Reading a table of crystals that contain rubidium: band gaps

Consider the following 15 crystals that contain rubidium. Their band gaps were calculated using GPAW at the HSE06@PBE level, and the results are given in the table. All geometries were taken from earlier relaxations with PBEsol. Unlike the other columns, the mean atomic mass needs no calculation beyond the formula itself.

| crystal | mean atomic mass (u) | band gap (eV) |
|---|---|---|
| Rb2Ca2SbAs (P4mm) | 75 | 2.118 |
| CsRb2I3 (P-3m1) | 114 | 4.594 |
| CsRbSnCl6 (F-43m) | 61 | 3.882 |
| RbF (rock salt) | 52 | 7.795 |
| RbCdF3 (cubic perovskite) | 51 | 5.137 |
| Rb2InAgCl6 (Fm-3m) | 61 | 2.236 |
| Rb2KNbO8 (I-42m) | 36 | 5.179 |
| RbLi3I4 (Pm-3m) | 77 | 4.291 |
| RbGaH4 (I-4m2) | 27 | 4.924 |
| RbAlO2 (Fd-3m) | 36 | 5.111 |
| RbInTe2 (I4/mcm) | 114 | 1.734 |
| Rb2PdBr6 (Fm-3m) | 84 | 1.397 |
| CsRbS3 (Cmc2_1) | 63 | 2.453 |
| RbO3F (R3m) | 30 | 4.989 |
| Rb2SnF6 (P-3m1) | 45 | 7.768 |

Crystals with a higher mean atomic mass tend, on the whole, to have a smaller band gap. This does not hold for every pair. Although the mean atomic mass of RbF (52 u) is higher than that of RbGaH4 (27 u), the band gap of RbF is larger: 7.795 eV against 4.924 eV. Comparing CsRb2I3 with Rb2InAgCl6 gives another exception. Although CsRb2I3 has the higher mean atomic mass, at 114 u against 61 u, its band gap of 4.594 eV is larger than the 2.236 eV found for Rb2InAgCl6. Of the crystals listed, 4 contain fluorine. Their mean band gap is 6.422 eV, against 3.447 eV for the others. RbF and RbCdF3 have almost the same mean atomic mass, 52 u and 51 u, but clearly different band gaps: 7.795 eV and 5.137 eV. At one end of the range of band gaps stands RbF, with 7.795 eV. At the other end is Rb2PdBr6, with 1.397 eV.